# Results: elastic constant C12 and maximum zone-centre phonon frequency without LO shift of crystals of space group R-3c

Listed below are 14 crystals of space group R-3c and their elastic constant C12 and maximum zone-centre phonon frequency without LO shift, each computed in MACE with MACE-MPA-0.

```
crystal  C12 (GPa)  max. phonon at Γ, no LO shift (cm⁻¹)
LiBiO3          77                                634.80
Al5Co           80                                345.70
Al5Ni           84                                340.85
Zr3C            92                                458.33
Zr3N           103                                470.92
ScBO3          127                               1177.57
AlBO3          151                               1204.39
TaCu5          155                                209.13
Cu5Mo          156                                228.88
YTiO3          280                                549.39
ScCoO3         390                                519.52
LuScS3         525                                348.65
ScTiO3         600                                560.54
LuYO3         2366                                633.92
```

The lowest maximum zone-centre phonon frequency without LO shift was calculated for TaCu5, 209.13 cm⁻¹, whereas AlBO3 reaches the highest maximum zone-centre phonon frequency without LO shift in the set, 1204.39 cm⁻¹. Within this set, the elastic constant C12 cannot be inferred from the maximum zone-centre phonon frequency without LO shift in any clear way. The 7 crystals that contain oxygen have a mean maximum zone-centre phonon frequency without LO shift of 754.30 cm⁻¹, against 343.21 cm⁻¹ for the rest.